# Band gap, mean nearest-neighbour distance and density of crystals of space group Imma

Using CP2K with PBE, we calculated the band gap, mean nearest-neighbour distance and density for 8 crystals of space group Imma. The table shows what came out. We list the mean atomic mass for reference. It is worked out from the formula, not from the calculations. One should expect the band gaps obtained with PBE to fall below the measured values in most cases. Volumes calculated with PBE tend to be a little larger than measured, which makes the densities slightly too low.

| crystal | band gap (eV) | mean nearest-neighbour distance (Å) | density (g/cm³) | mean atomic mass (u) |
|---|---|---|---|---|
| ZnCdSnO4 | 0.23 | 2.0972 | 6.296 | 51.5 |
| BaZrPb2O7 | 0.57 | 2.2306 | 7.436 | 68.6 |
| BaZrSn2O7 | 2.08 | 2.1452 | 6.182 | 52.5 |
| BaZrSi2O7 | 2.09 | 1.9271 | 5.381 | 36.1 |
| TiVMo | 0.00 | 2.6906 | 6.705 | 64.9 |
| LiBiI4 | 1.60 | 3.0805 | 4.813 | 120.6 |
| SrCuPt | 0.00 | 2.8761 | 9.722 | 115.4 |
| BaZrGe2O7 | 1.62 | 2.0214 | 5.939 | 44.2 |

On the whole, the band gap goes down as the density goes up: where the density is higher, the band gap tends to be smaller. The tendency does not hold everywhere. Compare BaZrSn2O7 and LiBiI4: the density is 6.182 g/cm³ for BaZrSn2O7 and 4.813 g/cm³ for LiBiI4, while the band gap is 2.08 eV for BaZrSn2O7 and 1.60 eV for LiBiI4, so the band gap of BaZrSn2O7 is larger. If we split the table, the 4 crystals that contain zirconium come to a mean band gap of 1.59 eV, compared with 0.46 eV for the others.